For 10 point defects in crystals that contain carbon, the maximum gap near the Fermi level and change in volume per atom were calculated with PBEsol in GPAW. The values are given below.

| crystal | crystal structure | defect | max. gap near the Fermi level (eV) | change in volume (%) |
|---|---|---|---|---|
| K2PtC2 | P-3m1 | 25% B | 0.59 | 4.82 |
| CsBC7 | Amm2 | 3.57% P | 0.39 | 3.42 |
| C | R-3m | 3.12% P, +0.5% biaxial strain in the (111) plane | 3.51 | 2.09 |
| Al2CS | R3m | 14.3% As | 1.00 | 1.27 |
| SiC | P6_3mc | 3.12% Ga | 1.37 | 0.67 |
| Si7Ge6C | R3 | Al-doped, cell of 28 atoms | 0.36 | 0.64 |
| SiSnC2 | P3m1 | Sb-doped, cell of 36 atoms | 0.79 | -0.38 |
| VInC2 | Cm | 11.1% Hf, +1.5% biaxial strain in the (11-20) plane | 0.66 | -0.40 |
| Si3GeC2 | C2 | 25% As | 0.22 | -0.51 |
| SiPbC2 | P-4m2 | Sb-doped, cell of 32 atoms | 0.97 | -0.56 |

The change in volume per atom does not follow the maximum gap near the Fermi level in any clear way here. Of all entries, the maximum gap near the Fermi level is largest for C with 3.12% P, at 3.51 eV, and smallest for Si3GeC2 with 25% As, at 0.22 eV.